We calculated the ionisation energy and mean nearest-neighbour distance of 11 films with (001) faces. The method was PBEsol, and the program was VASP 6.6.1.

```
crystal,crystal structure,film,ionisation energy (eV),mean nearest-neighbour distance (Å)
NaPF6(001),Fm-3m,3.9 Å,9.117,1.71
CaMoO4(001),I4_1/a,8.5 Å,7.434,1.87
Zr3Ge2O10(001),–,"8 Å, Ge at the surface",7.031,1.90
RbTcO4(001),I4_1/a,6.5 Å,7.433,1.91
ZrTiO4(001),P2/c,7.6 Å,6.169,1.93
MgF2(001),rutile,13.7 Å,7.807,1.94
ZnSn2O5(001),Cmcm,5.1 Å,6.058,1.97
LiMgN(001),Pnma,7.5 Å,2.816,1.98
Pb2P2S7(001),C2,14.6 Å,5.846,2.18
LiSbS2(001),C2/c,5.5 Å,4.744,2.44
AgCl(001),–,"11 Å, Ag at the surface",5.445,2.69
```

The mean nearest-neighbour distance generally decreases with increasing ionisation energy. This holds for most, though not necessarily all, of the crystals. MgF2(001) and Zr3Ge2O10(001) run against this trend. MgF2(001) has the higher ionisation energy (7.807 eV against 7.031 eV). Yet its mean nearest-neighbour distance is larger, at 1.94 Å against 1.90 Å. The mean nearest-neighbour distance of AgCl(001) is the largest in this set, at 2.69 Å. At the other end, NaPF6(001) has a mean nearest-neighbour distance of 1.71 Å.